**Table of maximum gap near the Fermi level and maximum atomic spin moment for a set of point defects in crystals that contain germanium**

Listed below are the maximum gap near the Fermi level and maximum atomic spin moment of 7 point defects in crystals that contain germanium. All values are calculated, with PBE+D3 as the method and CP2K 2026.2 as the program. All calculations start from structures that had previously been relaxed with r2SCAN.

```
crystal     crystal structure                                      defect  max. gap near the Fermi level (eV)  max. spin moment of an atom (μB)
GeSn3O8                  Immm                   N-doped, cell of 24 atoms                                1.00                             0.859
SiGe5N8                   I-4                                     6.25% O                                0.93                             0.713
ZnCdSiGeO6                 R3                  Ga-doped, cell of 40 atoms                                2.32                             0.098
Si2GeN4                  Imma                   C-doped, cell of 28 atoms                                0.86                             0.544
Si3Ge2SnN8                 C2                  In-doped, cell of 28 atoms                                1.74                             0.526
Si5GeN8                    Pm                   C-doped, cell of 28 atoms                                2.80                             0.801
SiGe2SnO8                  P2  Ge vacancy (site 2 of 2), cell of 23 atoms                                1.48                             0.740
```

The values of maximum gap near the Fermi level are bounded by those of C-doped Si5GeN8 and C-doped Si2GeN4, at 2.80 eV and 0.86 eV respectively. A comparison of maximum atomic spin moment and maximum gap near the Fermi level across the table reveals no clear trend.